**Calculated values of volume per atom and density across crystals of two elements**

For 11 crystals of two elements, we report the volume per atom and density as obtained from calculations with PBEsol+D3(BJ)+ATM, run in GPAW. Unlike the other columns, the mean atomic mass is not calculated in these runs. It is derived from the formula alone.

```
crystal     structure  volume per atom (Å³)  mean atomic mass (u)  density (g/cm³)
CsH         rock salt                 28.70                  67.0              3.9
CuI       zinc blende                 25.75                  95.2              6.1
MgBr2       CdI2 type                 25.07                  61.4              4.1
BiO               R3m                 20.39                 112.5              9.2
PbF2         fluorite                 16.53                  81.7              8.2
TiNb             Cmmm                 16.29                  70.4              7.2
Ti3Nb      Cu3Au type                 16.26                  59.1              6.0
TiSe        NiAs type                 15.95                  63.4              6.6
Al2Cu    antifluorite                 15.29                  39.2              4.3
NiSi2        fluorite                 12.84                  38.3              5.0
CoO         rock salt                  9.61                  37.5              6.5
```

As a rule, though not without exceptions, the crystals whose volume per atom is larger are also those whose mean atomic mass is higher. One departure from this trend is CsH: its volume per atom of 28.70 Å³ is larger than that of BiO (20.39 Å³), yet its mean atomic mass, 67.0 u, is lower than the 112.5 u of BiO. Of all entries, CsH has the largest volume per atom, at 28.70 Å³, while CoO has the smallest volume per atom, at 9.61 Å³.